For 11 antimony-doped crystals that contain arsenic, the table gives the distance to the site's neighbours, substitution energy, gap between filled and empty levels and change in volume per atom. The calculations used PBEsol as implemented in VASP 6.6.1.

| crystal | crystal structure | defect | mean distance to neighbours (Å) | substitution energy (eV) | gap between filled and empty levels (eV) | change in volume (%) |
|---|---|---|---|---|---|---|
| Ag3AsS3 | R3c | Sb-doped, cell of 28 atoms | 2.49 | -0.27 | 0.75 | 1.253 |
| Au3AsS3 | R3c | Sb-doped, cell of 28 atoms | 2.56 | -0.41 | 1.13 | 0.863 |
| Al4AsP3 | R3m | Sb-doped, cell of 32 atoms | 2.57 | 1.14 | 0.71 | 1.632 |
| Ga5As4P | R3m | Sb-doped, cell of 30 atoms | 2.58 | 0.63 | 0.44 | 1.694 |
| Al3CuAs2Se2 | P-4m2 | Sb-doped, cell of 32 atoms | 2.59 | 0.96 | 0.76 | 1.628 |
| Al5GaAs6 | Pmm2 | Sb-doped, cell of 24 atoms | 2.60 | 0.71 | 1.05 | 2.053 |
| Al4GaInAs6 | C222 | Sb-doped, cell of 24 atoms | 2.62 | 0.80 | 0.97 | 2.140 |
| In3AsP2 | I-4m2 | Sb-doped, cell of 30 atoms | 2.76 | 0.48 | 0.16 | 1.409 |
| In5As2P3 | R3m | Sb-doped, cell of 30 atoms | 2.76 | 0.48 | 0.00 | 1.783 |
| GaIn2As3 | P3m1 | Sb-doped, cell of 36 atoms | 2.76 | 0.46 | 0.00 | 1.331 |
| Mg3AsP | Pmm2 | Sb-doped, cell of 30 atoms | 2.78 | 3.00 | 0.00 | 2.180 |

For the 4 crystals that contain aluminium, the mean gap between filled and empty levels is 0.87 eV, against 0.35 eV for the rest. Crystals with a larger gap between filled and empty levels mostly have a smaller distance to the site's neighbours.

Sb-doped Al5GaAs6 and Sb-doped Ag3AsS3 go against this tendency. The gap between filled and empty levels of Sb-doped Al5GaAs6 is larger (1.05 eV against 0.75 eV), yet its distance to the site's neighbours is larger (2.60 Å against 2.49 Å). Sb-doped Al4GaInAs6 and Sb-doped Al4AsP3 are also an exception. Sb-doped Al4GaInAs6 has the larger gap between filled and empty levels (0.97 eV against 0.71 eV), yet its distance to the site's neighbours is larger (2.62 Å against 2.57 Å).

We consider neutral defects only. The energies assume that atoms are exchanged with the pure elements.